**Band gaps in a set of crystals that contain oxygen**

The table covers 13 crystals that contain oxygen. Its columns give the band gaps, computed with LDA in GPAW 26.7.0. The geometries come from an earlier relaxation with r2SCAN. Bear in mind that the mean atomic mass is not a computed value. The formula fixes it.

```
crystal             band gap (eV)  mean atomic mass (u)
TiGeO4 (Pnc2)               2.314                 30.75
BaCaO4 (Cmmm)               2.306                 40.23
RuGe3O8 (Immm)              0.000                 37.25
Lu2TaNbO8 (P2)              3.509                 62.65
LaTaO4 (Cmc2_1)             3.281                 63.98
ZrHf2TiO8 (P-42m)           3.336                 52.01
W3MoO12 (Pmmm)              0.289                 52.47
Hf3SiO8 (Immm)              2.563                 57.63
Zr3HfO8 (P1)                3.792                 48.35
IrO2 (rutile)               0.000                 74.74
KScSiO4 (P6_3)              4.090                 25.16
CaIn2O4 (spinel)            2.001                 47.67
TiAlBi2O6 (P4/mmm)          0.000                 58.88
```

The mean band gap is 3.230 eV for the 3 crystals that contain hafnium, and 1.779 eV for the rest. Sorting by band gap does not sort by mean atomic mass. In this set they seem unrelated.